We ran PBE+rVV10L calculations in VASP for 6 sheets that contain oxygen and report their ionisation energy and minimum direct gap in the following table. The crystal structures were relaxed beforehand with PBE+D3(BJ), a different method from the one used for these values.

| crystal | form | ionisation energy (eV) | minimum direct gap (eV) |
|---|---|---|---|
| NaBH4O4 | 2 layers | 5.83 | 4.59 |
| MgH2O2 | 5 layers | 4.45 | 3.33 |
| SbBrO | single layer | 6.73 | 2.73 |
| PbO | 2 layers | 4.75 | 2.54 |
| SnO2 | 3 layers | 8.27 | 2.26 |
| SnO | 2 layers | 4.58 | 2.10 |

The largest minimum direct gap belongs to NaBH4O4, at 4.59 eV. The smallest belongs to SnO, at 2.10 eV. The ionisation energy does not follow the minimum direct gap in any clear way in this set.